Below, the density, volume per atom and formation energy are listed for 14 crystals that contain titanium. These values were obtained from calculations with r2SCAN in VASP.

<table>
<tr><th>crystal</th><th>structure</th><th>density (g/cm³)</th><th>volume per atom (Å³)</th><th>formation energy (eV/atom)</th></tr>
<tr><td>TiTaCu2Ag</td><td>I4mm</td><td>10.289</td><td>14.97</td><td>0.12</td></tr>
<tr><td>Ti2TaNbCu4</td><td>P4/mmm</td><td>8.867</td><td>14.60</td><td>0.08</td></tr>
<tr><td>TiPtSi4</td><td>Amm2</td><td>6.912</td><td>14.23</td><td>-0.14</td></tr>
<tr><td>TiIn</td><td>P4/mmm</td><td>7.120</td><td>18.97</td><td>-0.25</td></tr>
<tr><td>TiAl6W</td><td>Cmmm</td><td>5.415</td><td>15.09</td><td>-0.34</td></tr>
<tr><td>Ti4W2CN</td><td>P-3m1</td><td>9.117</td><td>13.32</td><td>-0.68</td></tr>
<tr><td>Ti6VSiC4</td><td>P-6m2</td><td>4.656</td><td>12.31</td><td>-0.81</td></tr>
<tr><td>TiTa2NbC4</td><td>I-4m2</td><td>10.442</td><td>10.95</td><td>-0.84</td></tr>
<tr><td>TiRhSb</td><td>half-Heusler</td><td>7.942</td><td>18.99</td><td>-0.95</td></tr>
<tr><td>TiGaO3</td><td>R3c</td><td>5.359</td><td>10.26</td><td>-2.54</td></tr>
<tr><td>HfTiW2O8</td><td>Pmmm</td><td>8.739</td><td>11.43</td><td>-2.68</td></tr>
<tr><td>Sr2TiSnO6</td><td>P4/mmm</td><td>5.714</td><td>12.72</td><td>-2.98</td></tr>
<tr><td>Sr2TiVO6</td><td>P4/mmm</td><td>5.260</td><td>11.68</td><td>-3.28</td></tr>
<tr><td>Hf2TiO6</td><td>Immm</td><td>9.073</td><td>10.19</td><td>-3.57</td></tr>
</table>

The volume per atom and the formation energy broadly rise together: the crystals with a larger volume per atom mostly have a higher formation energy. This does not hold for TiRhSb and TiPtSi4. The volume per atom of TiRhSb is larger (18.99 Å³ against 14.23 Å³), but its formation energy is lower, at -0.95 eV/atom against -0.14 eV/atom. Another case of this kind is given by Sr2TiSnO6 and TiTa2NbC4. The volume per atom of Sr2TiSnO6 is larger, at 12.72 Å³ against 10.95 Å³, but the formation energy of Sr2TiSnO6 is lower, with -2.98 eV/atom compared with -0.84 eV/atom for TiTa2NbC4. The mean volume per atom is 11.26 Å³ among the 5 crystals that contain oxygen and 14.83 Å³ among the others. Of all crystals listed, TiRhSb has the largest volume per atom, at 18.99 Å³, and Hf2TiO6 the smallest, at 10.19 Å³.